**Films with (010) faces that contain oxygen: band gap and electron affinity**

The table lists the band gap and electron affinity of 9 films with (010) faces that contain oxygen, all calculated with PBEsol in VASP.

```
crystal,crystal structure,film,band gap (eV),electron affinity (eV)
MgZnO2(010),C2/m,4.5 Å,0.16,4.30
In2CuAuO4(010),C2/m,6.6 Å,0.25,4.52
Zn3CdO4(010),Cm,8.3 Å,0.97,4.95
Ba2Bi2Se3O2(010),C2/m,8.3 Å,1.47,2.96
Li2ZnGeO4(010),C2/m,4.4 Å,1.67,3.82
Ba2LaNbO6(010),C2/m,6.1 Å,2.35,2.28
Mg5ZnO6(010),Cmmm,12.7 Å,2.39,1.97
ScTaO4(010),P-1,15.3 Å,2.53,1.13
Y2Hf2O7(010),C2/m,9.4 Å,3.58,2.21
```

The electron affinity and the band gap tend to move in opposite directions: crystals with a larger electron affinity mostly show a smaller band gap. An exception is Zn3CdO4(010) against MgZnO2(010): Zn3CdO4(010) has the larger electron affinity of the two (4.95 eV against 4.30 eV), yet its band gap of 0.97 eV is larger than that of MgZnO2(010) (0.16 eV).